Crystals that contain indium, with volume per atom and density

We calculated the volume per atom and density of 9 crystals that contain indium with PBEsol, using VASP 6.6.1. The table collects the results. The mean atomic mass is not a calculated result. It follows from the formula.

| crystal | structure | volume per atom (Å³) | density (g/cm³) | mean atomic mass (u) |
|---|---|---|---|---|
| InBi3N4 | Pmmm | 15.6 | 10.6 | 99.7 |
| AlGaInP3 | C222 | 21.9 | 3.9 | 50.7 |
| In2Au3Pd2Ge3 | P2/m | 18.5 | 11.2 | 125.1 |
| AlIn2N3 | Imm2 | 13.6 | 6.1 | 49.8 |
| GaInBAs3 | P3m1 | 21.3 | 5.4 | 70.0 |
| NaInTeSe | C2/m | 27.6 | 5.2 | 86.1 |
| AlIn4BAs5P | Cm | 24.0 | 5.2 | 75.2 |
| InAgSO | R3m | 16.0 | 7.0 | 67.7 |
| AlIn | R-3m | 21.2 | 5.6 | 70.9 |

- The density ranges from 3.9 g/cm³ for AlGaInP3 up to 11.2 g/cm³ for In2Au3Pd2Ge3.
- Crystals with a larger volume per atom mostly have a lower density.
- In2Au3Pd2Ge3 and AlIn2N3 go against this. In2Au3Pd2Ge3 has the larger volume per atom, 18.5 Å³ to 13.6 Å³, while its density of 11.2 g/cm³ is higher than the 6.1 g/cm³ of AlIn2N3.
- The larger volume per atom of In2Au3Pd2Ge3 would lower its density, but its atoms are heavier, 125.1 u on average against 49.8 u for AlIn2N3. Since density is mean atomic mass over volume per atom, that is enough to make In2Au3Pd2Ge3 the denser crystal.
- Mean density: 5.2 g/cm³ for the 4 crystals that contain aluminium, 7.9 g/cm³ for all others.